The gap between filled and empty levels and maximum atomic spin moment of 10 point defects in crystals that contain silicon were calculated with HSEsol in VASP 6.6.1 and are tabulated below. Structures had previously been relaxed with PBE.

| crystal | crystal structure | defect | gap between filled and empty levels (eV) | max. spin moment of an atom (μB) |
|---|---|---|---|---|
| Si | P6_3/mmc | Si interstitial, cell of 37 atoms | 0.15 | 0.00 |
| HfSiC2 | R3m | 3.85% P, +2.25% biaxial strain in the (0001) plane | 0.71 | 0.07 |
| ScTaSi2O8 | I-4m2 | 16.7% Al | 0.44 | 0.19 |
| Si2SnC3 | Imm2 | B-doped, cell of 30 atoms | 0.49 | 0.19 |
| La3AgSiS7 | P6_3 | 7.14% P | 0.00 | 0.32 |
| SiS2 | – | In-doped, sheet, cell of 24 atoms | 0.36 | 0.36 |
| TiSiC2 | R3m | Ti vacancy, cell of 27 atoms | 0.00 | 0.39 |
| Si3Ge3N8 | P-6 | C-doped, cell of 28 atoms | 1.93 | 0.40 |
| SiGe3O8 | P2/m | 12.5% N | 2.35 | 0.61 |
| SiGe2SnO8 | Cmm2 | Ge vacancy (site 1 of 2), cell of 23 atoms | 0.17 | 0.72 |

Crystals that contain germanium, 3 in number, average a gap between filled and empty levels of 1.48 eV, the others 0.31 eV. Across the table, maximum atomic spin moment does not follow gap between filled and empty levels in any evident way.